This table reports the distance to the site's neighbours, change in volume per atom and maximum gap near the Fermi level of 10 point defects in crystals that contain oxygen, calculated with HSEsol using the unnamed plane-wave code.

```
crystal     crystal structure                      defect  mean distance to neighbours (Å)  change in volume (%)  max. gap near the Fermi level (eV)
WO3                    P4/nmm   V-doped, cell of 32 atoms                             1.81                -0.796                                2.12
Ta2O5                    Cmmm                       10% H                             1.90                -0.269                                3.41
LiNbO3                    R-3  Ta-doped, cell of 40 atoms                             1.98                 0.113                                5.62
BiFeO3                    R3c  Cu-doped, cell of 40 atoms                             1.99                -0.969                                2.08
Y2Si2O7                  C2/m                      25% Sc                             2.12                -3.287                                6.64
KZn2BBr2O3                R32  Cd-doped, cell of 63 atoms                             2.15                 1.026                                5.05
ZrO2                   P2_1/c  In-doped, cell of 48 atoms                             2.22                 0.638                                3.38
YVO4                   I4_1/a  Se-doped, cell of 24 atoms                             2.27                 6.360                                2.42
Ca2Nb2O7                Fd-3m  Na-doped, cell of 44 atoms                             2.33                 0.091                                2.26
Y2O3                     Ia-3  Pb-doped, cell of 40 atoms                             2.34                 0.661                                2.77
```

The smallest maximum gap near the Fermi level is found for Cu-doped BiFeO3 (2.08 eV), the largest maximum gap near the Fermi level for Y2Si2O7 with 25% Sc (6.64 eV). No clear relation between the maximum gap near the Fermi level and the change in volume per atom is apparent in this table.